### The maximum shift of a host atom, gap between filled and empty levels and defect formation energy of germanium interstitials

In the table, 8 germanium interstitials appear with their maximum shift of a host atom, gap between filled and empty levels and defect formation energy. Each value was calculated with r2SCAN in the unnamed code.

```
crystal     crystal structure                             defect  max. shift of a host atom (Å)  gap between filled and empty levels (eV)  defect formation energy (eV)
Ge2SnO6                    C2  Ge interstitial, cell of 37 atoms                          1.542                                       2.2                         1.844
BeCu2GeTe4                I-4  Ge interstitial, cell of 41 atoms                          1.928                                       0.1                         2.143
Ge                   P6_3/mmc  Ge interstitial, cell of 49 atoms                          0.074                                       0.0                         3.816
Si3Ge4Sn                I-42m  Ge interstitial, cell of 33 atoms                          0.205                                       0.0                         4.140
Si9Ge                      Cm  Ge interstitial, cell of 31 atoms                          0.199                                       0.0                         4.494
Si2GeN4                    P1  Ge interstitial, cell of 29 atoms                          0.280                                       1.3                         5.093
Al2Ga2GeO8               C2/m  Ge interstitial, cell of 27 atoms                          1.868                                       1.6                         5.254
Mg2TiGeO6                  R3  Ge interstitial, cell of 41 atoms                          0.643                                       1.8                         5.853
```

We split the table into the 3 crystals that contain oxygen and the others. The mean gap between filled and empty levels was 1.9 eV for the first group and 0.3 eV for the second. The table showed a tendency for the maximum shift of a host atom to be larger in crystals whose gap between filled and empty levels was larger. Comparing the Ge interstitial in Mg2TiGeO6 with the Ge interstitial in BeCu2GeTe4 gave a counterexample. The gap between filled and empty levels of the Ge interstitial in Mg2TiGeO6, 1.8 eV, was larger than that of the Ge interstitial in BeCu2GeTe4, 0.1 eV, whereas its maximum shift of a host atom, 0.643 Å, was smaller than the 1.928 Å found for the Ge interstitial in BeCu2GeTe4. We treated the defects as neutral and referred their energies to the pure elements as the source and sink of atoms.